The table lists the formation energy, net spin moment per atom and volume per atom of 12 crystals of space group C2/m, calculated with PBE+U in VASP 6.6.1. Unlike the other columns, the mean atomic mass is not calculated but taken from the formula of each crystal.

\begin{tabular}{lrrrr}
\hline
crystal & formation energy (eV/atom) & net moment per atom (μB) & volume per atom (Å³) & mean atomic mass (u) \\
\hline
LiEu2Si3 & -0.47 & 2.368 & 22.6 & 66 \\
FeOsO4 & -1.53 & 0.631 & 10.9 & 52 \\
K2Cr6O13 & -2.00 & 0.571 & 12.6 & 28 \\
MnSnPbO5 & -1.60 & 0.375 & 15.6 & 58 \\
V3Zn2FeO8 & -2.21 & 0.214 & 11.2 & 33 \\
Ni5MoO8 & -1.42 & 0.143 & 10.8 & 37 \\
CrFe2CoO6 & -1.62 & 0.100 & 10.6 & 32 \\
K2Ta6VO18 & -3.17 & 0.037 & 15.4 & 56 \\
RbCoMo2O8 & -1.95 & 0.000 & 18.4 & 39 \\
Sr2CoNi2F10 & -3.06 & 0.000 & 13.0 & 36 \\
Rb2TaVO6 & -2.65 & 0.000 & 16.3 & 50 \\
Li3Ti2VO6 & -2.84 & 0.000 & 9.4 & 22 \\
\hline
\end{tabular}

Of the crystals in the table, LiEu2Si3 has the largest volume per atom at 22.6 Å³, and Li3Ti2VO6 has the smallest, at 9.4 Å³. On the whole, the mean atomic mass and the volume per atom rise together: where the mean atomic mass is higher, the volume per atom is mostly larger too. The trend does not hold everywhere. Compared with Sr2CoNi2F10, FeOsO4 has a higher mean atomic mass (52 u against 36 u), but its volume per atom is smaller (10.9 Å³ against 13.0 Å³). Taking the 3 crystals that contain iron as a group, their mean volume per atom is 10.9 Å³. The remaining crystals average 14.9 Å³.